Listed below are 11 crystals that contain oxygen together with their band gap, effective hole mass and effective electron mass. The values come from r2SCAN+rVV10 calculations performed in VASP 6.6.1. The geometries were taken from an earlier relaxation performed with rev-vdW-DF2. Of the quantities listed, the mean atomic mass is the one determined by the formula and not by the calculations.

```
crystal    structure  band gap (eV)  hole mass (mₑ)  electron mass (mₑ)  mean atomic mass (u)
MgGeO2        Cmc2_1          2.205            1.02                0.40                  32.2
WMoO6         Pmc2_1          1.634            1.71                0.79                  47.0
WMoO6         Pmn2_1          1.499            1.73                0.78                  47.0
WMo2O6          P3m1          0.529            0.52                0.64                  52.4
NbSn2SbO6       Amm2          1.351            0.56                0.38                  54.8
SnO           Cmc2_1          1.577            0.83                0.29                  67.4
SnO             Cmce          1.575            0.83                0.30                  67.4
BaSn3O4           Cm          0.961            1.21                0.54                  69.7
BaSnO2          P4mm          0.971            0.97                0.34                  72.0
Sr2Pb2SO3       Fmm2          0.839            0.33                0.35                  83.7
Pb2SO          P-4m2          0.399            0.69                0.14                 115.6
```

Of all entries, MgGeO2 shows the largest band gap (2.205 eV). At the other end stands Pb2SO, with 0.399 eV. In general, the mean atomic mass falls as the band gap rises, though not in every case. One departure concerns BaSnO2 and WMo2O6. The band gap is 0.971 eV for BaSnO2 and 0.529 eV for WMo2O6, while the mean atomic mass is 72.0 u and 52.4 u respectively, so the mean atomic mass of BaSnO2 is higher despite the larger band gap. Another exception concerns SnO (Cmc2_1) and WMoO6 (Pmn2_1). Although the band gap of SnO (Cmc2_1) (1.577 eV) is larger than that of WMoO6 (Pmn2_1) (1.499 eV), the mean atomic mass of SnO (Cmc2_1) (67.4 u) is higher than that of WMoO6 (Pmn2_1) (47.0 u).